The table lists 8 crystals of space group R32 with their band gaps, calculated with vdW-DF-cx in SIESTA. The calculations used structures previously relaxed with r2SCAN. The mean atomic mass requires no calculation beyond the formula.

```
crystal     band gap (eV)  mean atomic mass (u)
Hf3Ti3N4            0.000                 73.51
Sc2PbB2Se7          1.923                 72.63
CdSnO3              0.436                 55.82
ZnSnO3              1.224                 46.42
CuSnO3              0.000                 46.05
Sc2PbB2S7           2.139                 45.26
MgSnO3              2.310                 38.20
Sc2PbB2O7           4.097                 35.89
```

The band gap and the mean atomic mass tend to move in opposite directions. An exception is Sc2PbB2Se7: its band gap is larger than that of CuSnO3 (1.923 eV against 0.000 eV), yet its mean atomic mass is higher (72.63 u against 46.05 u). Mean band gap: 2.720 eV for the 3 crystals that contain lead, 0.794 eV for all others.